# Crystals of space group I-4m2 that contain antimony and their calculated lattice parameter a and maximum zone-centre phonon frequency without LO shift

We computed the lattice parameter a and maximum zone-centre phonon frequency without LO shift of 11 crystals of space group I-4m2 that contain antimony with PBE in the unnamed code. The values are listed below.

| crystal | a (Å) | max. phonon at Γ, no LO shift (cm⁻¹) |
|---|---|---|
| Al3SbAs2 | 4.172 | 357.86 |
| In3SbP2 | 4.396 | 285.97 |
| AlGa4Sb5 | 4.405 | 317.12 |
| Ga5BiSb4 | 4.430 | 210.90 |
| Al5BiSb4 | 4.434 | 322.78 |
| GaIn4Sb3As2 | 4.508 | 211.89 |
| In5BiSb4 | 4.726 | 168.14 |
| Tl5BiSb4 | 4.835 | 129.32 |
| GeBiSbS4 | 5.569 | 227.64 |
| GeBiSbSe4 | 5.807 | 132.25 |
| GeBiSbTe4 | 6.184 | 100.44 |

In most cases, a higher maximum zone-centre phonon frequency without LO shift goes together with a smaller lattice parameter a. The trend does not hold for Al5BiSb4 and In3SbP2. Although Al5BiSb4 has the higher maximum zone-centre phonon frequency without LO shift of the two (322.78 cm⁻¹ against 285.97 cm⁻¹), its lattice parameter a is larger than that of In3SbP2 (4.434 Å against 4.396 Å).

The lattice parameter a ranges from 4.172 Å for Al3SbAs2 to 6.184 Å for GeBiSbTe4. The lattice parameter a increases at each step of the series GeBiSbS4 5.569 Å, GeBiSbSe4 5.807 Å, GeBiSbTe4 6.184 Å, in which one element moves down its group while the rest stays the same.